## Mean nearest-neighbour distance, surface energy and work function of films with (110) faces that contain indium

This entry collects the mean nearest-neighbour distance, surface energy and work function of 19 films with (110) faces that contain indium. All values come from PBE calculations run in VASP 6.6.1.

| crystal | crystal structure | film | mean nearest-neighbour distance (Å) | surface energy (J/m²) | work function (eV) |
|---|---|---|---|---|---|
| ScInCu2(110) | Heusler | 4.5 Å | 2.7401 | 1.21 | 4.1 |
| InN(110) | rock salt | 8.3 Å | 2.2843 | 1.45 | 4.5 |
| LiInCdNi(110) | F-43m | 4.5 Å | 2.6538 | 0.77 | 3.8 |
| AlInCu(110) | half-Heusler | 8.6 Å | 2.6209 | 0.85 | 4.4 |
| InP(110) | rock salt | 7.8 Å | 2.6439 | 0.53 | 4.9 |
| Li3In(110) | Fm-3m | 9.4 Å | 2.8276 | 0.64 | 3.6 |
| InAuSn(110) | I4mm | 4.7 Å | 2.9526 | 0.38 | 4.2 |
| ZrInCN(110) | P4/mmm | 4.6 Å | 2.1666 | 0.69 | 3.8 |
| InAu(110) | P4/mmm | 5.3 Å | 2.9793 | 0.36 | 4.3 |
| InNi2Sn(110) | Heusler | 4.5 Å | 2.6842 | 0.64 | 4.5 |
| YInN2(110) | P4/mmm | 9.6 Å | 2.3413 | 0.78 | 3.7 |
| MgIn(110) | P4/mmm | 14.0 Å | 3.1894 | 0.55 | 3.9 |
| MnAlInCu(110) | P4mm | 8.4 Å | 2.6085 | 0.92 | 4.4 |
| GaInPt(110) | half-Heusler | 6.6 Å | 2.6565 | 0.81 | 4.4 |
| In(110) | I4/mmm | 7.3 Å | 3.3303 | 0.34 | 4.0 |
| Al3In(110) | Pmmm | 7.2 Å | 2.8961 | 0.53 | 4.0 |
| Al3InCu2(110) | Fmm2 | 6.6 Å | 2.5676 | 0.84 | 4.4 |
| Al4In(110) | I4/mmm | 6.3 Å | 2.9043 | 0.65 | 4.3 |
| AlInPt(110) | half-Heusler | 11.0 Å | 2.6308 | 0.90 | 4.3 |

The highest surface energy in the set belongs to InN(110) (1.45 J/m²), and the lowest belongs to In(110) (0.34 J/m²). As a rule, though with exceptions, a crystal whose mean nearest-neighbour distance is larger has a lower surface energy. Among the crystals that break the pattern are ScInCu2(110) and ZrInCN(110), where a larger mean nearest-neighbour distance for ScInCu2(110) (2.7401 Å against 2.1666 Å) goes with a higher surface energy (1.21 J/m² against 0.69 J/m²). A similar exception holds for Al4In(110) compared with InP(110): with 2.9043 Å against 2.6439 Å, Al4In(110) has the larger mean nearest-neighbour distance, but its surface energy is higher, at 0.65 J/m² as opposed to 0.53 J/m² for InP(110). A mean surface energy of 0.97 J/m² is found for the 3 crystals that contain nitrogen, compared with 0.68 J/m² for all other entries.